So we have 13 single layers. For each, the table shows the band gap and electron affinity, calculated with rev-vdW-DF2. The code was VASP 6.6.1. The geometries here were relaxed with PBEsol first. These calculations used them as they were.

```
crystal,band gap (eV),electron affinity (eV)
CrSBr,0.463,5.44
CrBrO,0.512,4.85
PbP,0.574,4.90
ZrTiSnS6,0.741,5.76
ScSb2Se4Br,0.835,4.53
ZrHf2S6,1.121,5.37
NbReW2S8,1.129,4.59
WMoTe4,1.185,3.82
NbReWMoS8,1.187,4.61
InSb2Se4Br,1.207,4.55
WMoSe4,1.552,3.88
GeP,1.655,4.13
SiP,1.888,4.07
```

The band gap and the electron affinity mostly pull in opposite directions. The crystals with the larger band gap tend to have the smaller electron affinity. But look at NbReWMoS8 and ScSb2Se4Br. NbReWMoS8 has the larger band gap, 1.187 eV against 0.835 eV. Yet its electron affinity is larger: 4.61 eV against 4.53 eV. Average the electron affinity over the 5 crystals that contain sulfur. You get 5.15 eV. Over the rest, 4.34 eV. Here's a pair worth a look. Band gap: 1.185 eV for WMoTe4, 1.187 eV for NbReWMoS8. Close. Electron affinity: 3.82 eV and 4.61 eV. Not close. The electron affinity runs from 3.82 eV for WMoTe4 up to 5.76 eV for ZrTiSnS6.